This table covers 10 crystals that contain molybdenum. For each crystal it gives maximum zone-centre phonon frequency without LO shift, bulk modulus and Young's modulus, as calculated with MACE-MPA-0 in MACE.

```
crystal            max. phonon at Γ, no LO shift (cm⁻¹)  bulk modulus (GPa)  Young's modulus (GPa)
ZrMo3N4 (P2/m)                                      586              338.97                  398.3
Zr2V3W4Mo (Cmm2)                                    245              246.44                  197.7
NbMo3 (Pm-3n)                                       166              169.24                   72.8
CrAlMoC (P6_3mc)                                    492              182.35                  250.0
W2Mo2Si5Ge3 (Pm)                                    364              226.25                  398.5
TiTaMo2 (Cmm2)                                      211              201.02                  180.4
MnMoGe2 (P2_1)                                      241              113.98                  149.6
Al10WMo (P312)                                      325              146.40                  201.6
Al3Ru4Mo (I4/mmm)                                   335              251.67                  329.2
NbWMo2Ge8 (Pmmm)                                    250              147.53                  270.0
```

The maximum zone-centre phonon frequency without LO shift and the Young's modulus tend to rise together in this table. The tendency fails for CrAlMoC and Al3Ru4Mo. The maximum zone-centre phonon frequency without LO shift is 492 cm⁻¹ for CrAlMoC and 335 cm⁻¹ for Al3Ru4Mo. The Young's modulus is 250.0 GPa for CrAlMoC and 329.2 GPa for Al3Ru4Mo, so that of CrAlMoC is lower. At 398.5 GPa, W2Mo2Si5Ge3 has the highest Young's modulus in the table. At the other end stands NbMo3, with 72.8 GPa.